### Table of electron affinity, minimum direct gap and ionisation energy, films that contain aluminium

The table lists electron affinity, minimum direct gap and ionisation energy for 8 films that contain aluminium. All values were calculated with PBEsol in VASP.

```
crystal              crystal structure                    film  electron affinity (eV)  minimum direct gap (eV)  ionisation energy (eV)
AlH3(010)                         Pnnm                   3.7 Å                   3.013                      3.2                   6.126
AlInP2(010)                         Cm                   6.0 Å                   4.418                      1.2                   5.629
AlIn2P3(11-20)                    P3m1                   4.1 Å                   3.732                      2.0                   5.622
Al2InP3(100)                     I-4m2                   7.9 Å                   4.318                      1.7                   5.502
GaAlP2(010)                     Pmc2_1                  13.3 Å                   3.899                      1.5                   5.427
AlBPN(11-20)                      P3m1                   6.3 Å                   3.488                      1.8                   5.301
Sc2Al5Ga3N10(11-20)                  –  8 Å, Sc at the surface                   2.078                      2.3                   4.396
Sc2AlInN4(11-20)                  R-3m                   6.3 Å                   3.502                      0.7                   4.199
```

The minimum direct gap is largest for AlH3(010) (3.2 eV) and smallest for Sc2AlInN4(11-20) (0.7 eV). Where the electron affinity is larger, the minimum direct gap is mostly smaller. Al2InP3(100) and Sc2AlInN4(11-20) break the trend. The electron affinity is larger for Al2InP3(100) (4.318 eV) than for Sc2AlInN4(11-20) (3.502 eV). The minimum direct gap is larger for Al2InP3(100) (1.7 eV) than for Sc2AlInN4(11-20) (0.7 eV). Compare AlBPN(11-20) and Sc2AlInN4(11-20). The electron affinity is 3.488 eV and 3.502 eV, nearly equal. The minimum direct gap is 1.8 eV and 0.7 eV, clearly different.